This table gathers calculated formation energy and density of states near the Fermi level for 16 crystals that contain nickel. The calculations were done in VASP 6.6.1 with LAK.

```
crystal	formation energy (eV/atom)	DOS within 0.2 eV of the Fermi level (states/eV per atom)
Al2Ni (P-62m)	-0.40	0.36
Al3Ni2Rh (P-3m1)	-0.74	0.57
AlNi5As (P4/mmm)	-0.30	0.21
CoNi3 (Cu3Au type)	0.03	1.43
CoNiSi4 (P4/mmm)	-0.23	0.18
Ni3PtGe4 (P4/mmm)	0.12	0.51
YAlNi (P-62m)	-0.54	0.72
NiRuSi4 (P4/mmm)	-0.21	0.36
Ni2RuSi6 (P-3m1)	-0.20	0.24
HfNiSi2 (P4/mmm)	-0.27	0.44
Al2NiRu (P4/mmm)	-0.73	0.33
TiNi (CsCl type)	-0.26	1.25
AlNiCu2 (F-43m)	-0.23	0.40
Ni5SiAs (P4/mmm)	-0.26	0.59
AlNiCu2 (R-3m)	0.02	0.63
TiNiSi2 (P4/mmm)	-0.37	0.46
```

Sorting by density of states near the Fermi level leaves the formation energy without a clear pattern.